Outward shift of the neighbours, maximum shift of a host atom and defect formation energy of point defects in crystals that contain indium

What follows is a table of 8 point defects in crystals that contain indium with their outward shift of the neighbours, maximum shift of a host atom and defect formation energy. None of the values is measured. All were calculated at the SevenNet-l3i5+D3(BJ) level using SevenNet.

| crystal | crystal structure | defect | mean outward shift of neighbours (Å) | max. shift of a host atom (Å) | defect formation energy (eV) |
|---|---|---|---|---|---|
| GaInSe2 | P-6m2 | In vacancy, cell of 31 atoms | -0.82 | 1.345 | 1.70 |
| AlGaIn2O6 | Cm | Ga-on-In antisite (4-fold site), cell of 30 atoms | -0.15 | 0.265 | -1.25 |
| ScZnInO4 | R3m | Sc-on-Zn antisite, cell of 28 atoms | -0.01 | 0.235 | -4.25 |
| AlIn3P4 | P-43m | P-on-In antisite, cell of 32 atoms | -0.19 | 0.197 | 1.46 |
| YSc2In2N5 | R-3m | N vacancy (next to 6 Sc), cell of 29 atoms | 0.15 | 0.151 | 4.16 |
| KInS2 | R-3m | K vacancy, cell of 27 atoms | 0.01 | 0.122 | 2.43 |
| AlInSbAs | R3m | Al-on-Sb antisite, cell of 28 atoms | -0.06 | 0.112 | 1.83 |
| Y3Sc4InN8 | Pmmm | Y-on-Sc antisite, cell of 32 atoms | 0.07 | 0.083 | 0.29 |

If we compare the outward shift of the neighbours with the maximum shift of a host atom, the one generally rises as the other falls, though not in every case. One exception is the N vacancy in YSc2In2N5 compared with the Al-on-Sb antisite in AlInSbAs. Although the outward shift of the neighbours of the N vacancy in YSc2In2N5 is larger, at 0.15 Å against -0.06 Å, its maximum shift of a host atom of 0.151 Å is larger than the 0.112 Å of the Al-on-Sb antisite in AlInSbAs. The maximum shift of a host atom spans from 0.083 Å for the Y-on-Sc antisite in Y3Sc4InN8 up to 1.345 Å for the In vacancy in GaInSe2.